### Elastic constant C33 and elastic constant C13 of selected crystals that contain phosphorus

Using UPET 0.3.1 at the PET-OMat-S level, the elastic constant C33 and elastic constant C13 were obtained for 8 crystals that contain phosphorus. They are listed below.

| crystal | structure | C33 (GPa) | C13 (GPa) |
|---|---|---|---|
| MoP | WC type | 520.4 | 146.4 |
| TaP | P-62m | 275.4 | 123.2 |
| Hf2Sn2PI | P4mm | 177.1 | 51.5 |
| NbAgP2 | R-3m | 157.3 | 59.6 |
| In3BSbP3 | P3m1 | 135.0 | 42.9 |
| In2BAsP2 | I-4m2 | 125.5 | 58.0 |
| Al2Ga3Sb2P3 | R3m | 124.9 | 33.0 |
| In2AsP | R-3m | 87.6 | 45.2 |

- The elastic constant C33 ranges from 87.6 GPa for In2AsP to 520.4 GPa for MoP.
- Where the elastic constant C13 is higher, the elastic constant C33 is mostly higher too.
- NbAgP2 and Hf2Sn2PI go against this: NbAgP2 has the higher elastic constant C13 (59.6 GPa against 51.5 GPa), yet its elastic constant C33 is lower (157.3 GPa against 177.1 GPa).